This page collects calculated outward shift of the neighbours and maximum shift of a host atom for 19 sulfur vacancies. The calculations used MACE-MPA-0 as implemented in MACE 0.3.16.

| crystal | crystal structure | defect | mean outward shift of neighbours (Å) | max. shift of a host atom (Å) |
|---|---|---|---|---|
| Al4SiGeS10 | Pmn2_1 | S vacancy (site 4 of 8), cell of 31 atoms | -0.1 | 0.93 |
| Cd2SeS | P3m1 | S vacancy (site 1 of 2), cell of 31 atoms | -0.4 | 0.88 |
| Li3PSe2S2 | P-42_1m | S vacancy, cell of 31 atoms | -0.4 | 0.82 |
| Cd5Se2S3 | R3m | S vacancy (site 1 of 3), cell of 29 atoms | -0.3 | 0.75 |
| ZnHgS2 | R3m | S vacancy (next to 4 Zn), cell of 31 atoms | 0.0 | 0.69 |
| MgZn2S3 | P3m1 | S vacancy (next to 4 Zn), +1% biaxial strain in the (0001) plane, cell of 23 atoms | -0.2 | 0.69 |
| Zn2SeS | P-4m2 | S vacancy, −1% biaxial strain in the (001) plane, cell of 31 atoms | -0.1 | 0.67 |
| ZnCd3S4 | P-43m | S vacancy, cell of 31 atoms | -0.3 | 0.59 |
| Al4TeSeS2 | – | S vacancy (site 2 of 2), sheet, cell of 31 atoms | -0.3 | 0.56 |
| SiS | – | S vacancy, sheet, cell of 47 atoms | -0.2 | 0.39 |
| ReW2MoS8 | – | S vacancy (next to 1 Mo, 1 Re and 1 W), sheet, cell of 35 atoms | -0.1 | 0.38 |
| Hf2Sn2SeS7 | Cm | S vacancy (site 4 of 5), cell of 23 atoms | 0.2 | 0.37 |
| HfTiS4 | Pc | S vacancy (site 3 of 4), cell of 23 atoms | 0.2 | 0.36 |
| Sn2SeS | R-3m | S vacancy, cell of 27 atoms | -0.1 | 0.32 |
| CdBiS2Br | C2/m | S vacancy (4-fold site), cell of 29 atoms | 0.2 | 0.26 |
| Co2NiS4 | spinel | S vacancy, cell of 27 atoms | 0.1 | 0.26 |
| NaLuS2 | R-3m | S vacancy, cell of 27 atoms | 0.1 | 0.16 |
| MnS2 | Pa-3 | S vacancy, cell of 23 atoms | 0.0 | 0.13 |
| CsLuS2 | P6_3/mmc | S vacancy, cell of 31 atoms | 0.1 | 0.13 |

Sorting by outward shift of the neighbours roughly reverses the order by maximum shift of a host atom: a larger outward shift of the neighbours mostly goes with a smaller maximum shift of a host atom. The S vacancy in Al4SiGeS10 goes against this tendency. Its outward shift of the neighbours is larger than that of the S vacancy in ZnCd3S4 (-0.1 Å against -0.3 Å), yet its maximum shift of a host atom is larger (0.93 Å against 0.59 Å).